For 13 crystals of space group Cmc2_1 that contain nitrogen I calculated the band gap, density and volume per atom with r2SCAN, using VASP. The results are in the table below. The mean atomic mass is not a calculated result. It follows from the formula.

| crystal | band gap (eV) | density (g/cm³) | mean atomic mass (u) | volume per atom (Å³) |
|---|---|---|---|---|
| Mg2PN3 | 4.4 | 3.140 | 20.27 | 10.718 |
| Hf3N2O3 | 3.8 | 9.169 | 76.44 | 13.842 |
| Zr3N2O3 | 3.2 | 5.044 | 43.71 | 14.390 |
| AlGa2N3 | 3.2 | 5.207 | 34.74 | 11.078 |
| CuSi2N3 | 3.0 | 4.256 | 26.96 | 10.518 |
| Ti2N2O | 2.4 | 2.825 | 27.95 | 16.430 |
| Al3As2N | 2.0 | 3.853 | 40.80 | 17.582 |
| Ga3AsN2 | 1.7 | 5.984 | 52.02 | 14.434 |
| Ga3As2N | 1.1 | 5.681 | 62.17 | 18.171 |
| B3P2N | 0.9 | 3.098 | 18.06 | 9.683 |
| ZrMo2N3 | 0.0 | 8.335 | 54.19 | 10.796 |
| WMo2N3 | 0.0 | 11.512 | 69.63 | 10.043 |
| ZrWMoN3 | 0.0 | 10.586 | 68.84 | 10.798 |

As a rule, the higher the density, the higher the mean atomic mass, although the trend is not strict. Mg2PN3 does not fit the trend. Compared with Ti2N2O, its density is higher (3.140 g/cm³ against 2.825 g/cm³), while its mean atomic mass is lower (20.27 u against 27.95 u). Ti2N2O is less dense than Mg2PN3 even though its atoms are heavier. The reason is that they take up more room, with a volume per atom of 16.430 Å³ against 10.718 Å³. Density is mean atomic mass over volume per atom, so the larger volume outweighs the extra mass. Of all entries, WMo2N3 has the highest density, at 11.512 g/cm³, and Ti2N2O has the lowest, at 2.825 g/cm³.